Using Quantum ESPRESSO 7.5 and the PBEsol method, we computed the elastic constant C12 and lattice parameter a for 16 crystals with the Heusler structure, and the table gathers them in one place. Only the mean atomic mass does not come from the calculations, since it is determined by the formula.

\begin{tabular}{lrrr}
\hline
crystal & C12 (GPa) & a (Å) & mean atomic mass (u) \\
\hline
HfZnAu2 & 155.71 & 6.487 & 159.45 \\
Zn2AgAu & 129.85 & 6.232 & 108.90 \\
YAg2Sn & 85.81 & 6.893 & 105.84 \\
MnPd2Sb & 147.85 & 6.369 & 97.38 \\
TaGaNi2 & 207.59 & 5.902 & 92.01 \\
LiGa2Ir & 131.25 & 6.010 & 84.65 \\
HfAlCu2 & 126.63 & 6.131 & 83.14 \\
YInCu2 & 77.14 & 6.525 & 82.70 \\
Ca2AgSb & 28.03 & 7.429 & 77.45 \\
AlGaRu2 & 170.59 & 5.963 & 74.71 \\
ScAlAg2 & 99.41 & 6.509 & 71.92 \\
MgNi2Sb & 113.24 & 6.099 & 65.86 \\
FeCo2Si & 197.25 & 5.550 & 50.45 \\
MnCo2Si & 194.85 & 5.561 & 50.22 \\
MnFe2Si & 244.98 & 5.520 & 48.68 \\
NaLi2Sb & 19.76 & 6.766 & 39.66 \\
\hline
\end{tabular}

On the whole, the lattice parameter a and the elastic constant C12 move in opposite directions: where the lattice parameter a is larger, the elastic constant C12 is usually lower. Compare HfZnAu2 and MgNi2Sb: the lattice parameter a is larger for HfZnAu2 (6.487 Å, against 6.099 Å), while the elastic constant C12 is higher (155.71 GPa, against 113.24 GPa).

The tendency does not hold for MnPd2Sb and HfAlCu2 either. Here MnPd2Sb is the crystal with the larger lattice parameter a, 6.369 Å as opposed to 6.131 Å, while its elastic constant C12 (147.85 GPa) is higher than that of HfAlCu2 (126.63 GPa). The highest elastic constant C12 belongs to MnFe2Si (244.98 GPa), while NaLi2Sb has the lowest (19.76 GPa). On average, the elastic constant C12 is 212.36 GPa for the 3 crystals that contain silicon and 114.84 GPa for the remaining ones.